## Maximum atomic spin moment and formation energy for a set of crystals of three elements

For 16 crystals of three elements, we calculated the maximum atomic spin moment and formation energy with r2SCAN, using VASP. The results are collected in the table below.

| crystal | structure | max. spin moment of an atom (μB) | formation energy (eV/atom) |
|---|---|---|---|
| Ni4Cu5Pt | P4/mmm | 0.4 | 0.0548 |
| TiClF3 | cubic perovskite | 0.4 | −2.6272 |
| TiTaO4 | Pmmm | 0.5 | −3.1128 |
| Ta2CuO6 | P4_2/mnm | 0.7 | −2.5620 |
| LiCu2F6 | P321 | 1.0 | −2.0485 |
| CaVO3 | Cmcm | 1.0 | −3.0091 |
| NiPt2Rh | P3m1 | 1.1 | 0.0115 |
| Al4FeOs | Pmc2_1 | 1.5 | −0.3514 |
| Fe3CoB4 | Pm | 2.1 | −0.2302 |
| VCo6Ge6 | P6/mmm | 2.3 | −0.0885 |
| TlCoF3 | P4/mmm | 2.7 | −2.0678 |
| Fe2TeS6 | P4_2/mnm | 2.8 | −0.0611 |
| FeCoNi2 | Pm | 3.0 | −0.0531 |
| CaCoF6 | R-3m | 3.5 | −2.6728 |
| In2FeF4 | I4/mmm | 3.7 | −1.9360 |
| MnPtSn | P4_2/mmc | 4.2 | −0.5061 |

We see no clear connection between the maximum atomic spin moment and the formation energy among these crystals. Averaged over the 3 crystals that contain copper, the maximum atomic spin moment is 0.7 μB. For the rest it is 2.2 μB.